We calculated the band gaps of 9 crystals of two elements with HSE06 in Quantum ESPRESSO. The results are collected in the table below. The crystal structures were relaxed beforehand with a different method, r2SCAN. The mean atomic mass follows from the chemical formula alone, so it is not a calculated result.

| crystal | mean atomic mass (u) | band gap (eV) |
|---|---|---|
| NaBr (rock salt) | 51.4 | 5.265 |
| AgBr (rock salt) | 93.9 | 1.849 |
| CsBr (rock salt) | 106.4 | 5.370 |
| SiC (C2/m) | 20.0 | 1.171 |
| RbBr (rock salt) | 82.7 | 5.327 |
| CaF2 (rutile) | 26.0 | 8.910 |
| CsI (rock salt) | 129.9 | 4.977 |
| KBr (rock salt) | 59.5 | 5.480 |
| LiBr (rock salt) | 43.4 | 6.119 |

Of all crystals in the table, CaF2 has the largest band gap and SiC the smallest. In this table, the band gap and the mean atomic mass show no clear relation. Consider the series LiBr 6.119 eV, NaBr 5.265 eV, KBr 5.480 eV, RbBr 5.327 eV, CsBr 5.370 eV. One element is replaced by the next one down the same group, but the band gap does not change in one direction only.